### Results for point defects in crystals that contain iron: density of states near the Fermi level, distance to the site's neighbours and maximum atomic spin moment

Calculations with PBE in VASP gave the density of states near the Fermi level, distance to the site's neighbours and maximum atomic spin moment of 13 point defects in crystals that contain iron, which are listed in the table.

```
crystal   crystal structure                                             defect  DOS within 0.4 eV of the Fermi level (states/eV per atom)  mean distance to neighbours (Å)  max. spin moment of an atom (μB)
In2FeS4              spinel                         Au-doped, cell of 28 atoms                                                        0.3                             2.49                             3.359
FeNiPt2              P4/mmm                                             25% Cu                                                        0.9                             2.70                             3.139
FePt                 P4/mmm  6.25% Au, +1.6% biaxial strain in the (001) plane                                                        0.8                             2.75                             3.001
FeNi3            Cu3Au type                                           12.5% Zn                                                        0.8                             2.54                             2.914
FeCoNiPt               Pmmm    12.5% Au, −1% biaxial strain in the (001) plane                                                        0.8                             2.62                             2.907
Fe2CoNi              P4/mmm                                           12.5% Cu                                                        1.1                             2.64                             2.755
Fe3Pt            Cu3Au type                                           4.17% Co                                                        1.1                             2.61                             2.734
Fe3Ni2               P4/mmm                                             25% Co                                                        0.9                             2.52                             2.647
MnFe2Co                P2/m                                             25% Ni                                                        1.2                             2.48                             2.629
Fe2AsI                    –                                    11.1% Te, sheet                                                        0.7                             2.61                             2.621
Fe                   I4/mmm    6.25% Ni, +3% biaxial strain in the (001) plane                                                        0.9                             2.65                             2.476
HfFe2           cubic Laves                                             25% Zr                                                        0.8                             2.94                             1.869
Mn6FeCu                Pm-3                                           16.7% Hf                                                        1.3                             2.71                             1.243
```

No clear relation between the distance to the site's neighbours and the maximum atomic spin moment appeared in this table. The distance to the site's neighbours hardly differed between FeNiPt2 with 25% Cu (2.70 Å) and Mn6FeCu with 16.7% Hf (2.71 Å), while the maximum atomic spin moment did: 3.139 μB against 1.243 μB. HfFe2 with 25% Zr had the largest distance to the site's neighbours, at 2.94 Å, and MnFe2Co with 25% Ni the smallest, at 2.48 Å.